We calculate longitudinal speed of sound, transverse speed of sound, density and elastic constant C13 for 11 crystals of space group I4_1md with PET-OMat-S, running UPET, and list the results below.

```
crystal	longitudinal speed of sound (km/s)	transverse speed of sound (km/s)	density (g/cm³)	C13 (GPa)
NbN	8.5	5.049	7.981	151
NbVO4	7.7	3.945	4.939	134
NbP	7.1	4.101	6.367	116
MoP	7.1	3.942	7.251	134
HfVO4	7.0	3.729	7.046	147
TiMoN	6.6	3.272	7.060	141
TiMoC	6.3	2.817	6.668	121
NbAs	5.9	3.328	7.796	108
TiWN	5.5	2.712	11.040	158
YRhAs	4.5	1.913	7.290	112
Al2TeS2	3.9	2.351	3.104	13
```

Among these crystals, NbN shows the highest longitudinal speed of sound (8.5 km/s), while Al2TeS2 shows the lowest (3.9 km/s). The table shows the transverse speed of sound mostly following the longitudinal speed of sound: higher longitudinal speed of sound, higher transverse speed of sound. NbVO4 and NbP do not fit the tendency. With the higher longitudinal speed of sound (7.7 km/s against 7.1 km/s), NbVO4 still has the lower transverse speed of sound (3.945 km/s against 4.101 km/s). Among these crystals, 4 contain niobium. Their longitudinal speed of sound averages 7.3 km/s, while the rest average 5.8 km/s.